### Calculation record: minimum optical phonon frequency and static permittivity of crystals of space group Fm-3m

For 9 crystals of space group Fm-3m, the minimum optical phonon frequency and static permittivity were calculated with PBEsol, using VASP 6.6.1, and are listed below.

| crystal | min. optical phonon at Γ (cm⁻¹) | static relative permittivity |
|---|---|---|
| CaHfF6 | 23.1 | 5 |
| Rb2PdF6 | 64.6 | 6 |
| Rb2TiCl6 | 42.9 | 8 |
| SnF3 | -36.4 | 9 |
| Sr2OsH6 | 132.4 | 10 |
| Ca2OsH6 | 172.7 | 11 |
| Ba2OsH6 | 100.2 | 11 |
| Ca6SnO8 | 125.2 | 12 |
| Mg2OsH6 | 180.6 | 16 |

Across the table, the static permittivity mostly increases with the minimum optical phonon frequency. Compared with SnF3, Rb2PdF6 has a higher minimum optical phonon frequency (64.6 cm⁻¹ against -36.4 cm⁻¹) but a static permittivity that is lower (6 against 9). This pair runs against the tendency.

Replacing one element by the next one down its group gives the series Mg2OsH6 16, Ca2OsH6 11, Sr2OsH6 10, Ba2OsH6 11. The static permittivity does not change in one direction along it. The static permittivity ranges from 5 for CaHfF6 to 16 for Mg2OsH6. Averaged over the 3 crystals that contain fluorine, the static permittivity is 7. For the remaining crystals it is 11. The table lists phonon frequencies, with imaginary frequencies entered as negative numbers. Any negative entry means the structure is not stable in this arrangement.